## Computed minimum optical phonon frequency, band gap and maximum zone-centre phonon frequency without LO shift of crystals that contain hafnium

The table covers 10 crystals that contain hafnium. Their minimum optical phonon frequency, band gap and maximum zone-centre phonon frequency without LO shift were not measured but calculated, using PBEsol as implemented in VASP.

```
crystal        structure  min. optical phonon at Γ (cm⁻¹)  band gap (eV)  max. phonon at Γ, no LO shift (cm⁻¹)
Hf3Sn              Fm-3m                             89.8            0.0                                 160.9
HfZn3         Cu3Au type                            114.3            0.0                                 195.6
Zr2Hf3TiN6          C2/m                            132.2            0.0                                 567.2
Hf2Rh             I4/mcm                             72.5            0.0                                 223.1
HfZnN2              P3m1                             92.1            2.2                                 701.9
HfGeO4             I-4m2                            141.6            3.0                                 739.8
Hf2TeN2            P-3m1                             96.0            0.0                                 574.3
Li8HfO6              R-3                            197.8            5.4                                 679.2
HfRhP       half-Heusler                            213.9            1.0                                 257.8
HfSi3C4             Amm2                            130.7            0.9                                 843.5
```

In most pairs of crystals, the one with the higher maximum zone-centre phonon frequency without LO shift also had the larger band gap. An example that did not follow was HfSi3C4 against Li8HfO6. The maximum zone-centre phonon frequency without LO shift was 843.5 cm⁻¹ for HfSi3C4 and 679.2 cm⁻¹ for Li8HfO6, yet the band gap of HfSi3C4 (0.9 eV) was smaller than that of Li8HfO6 (5.4 eV).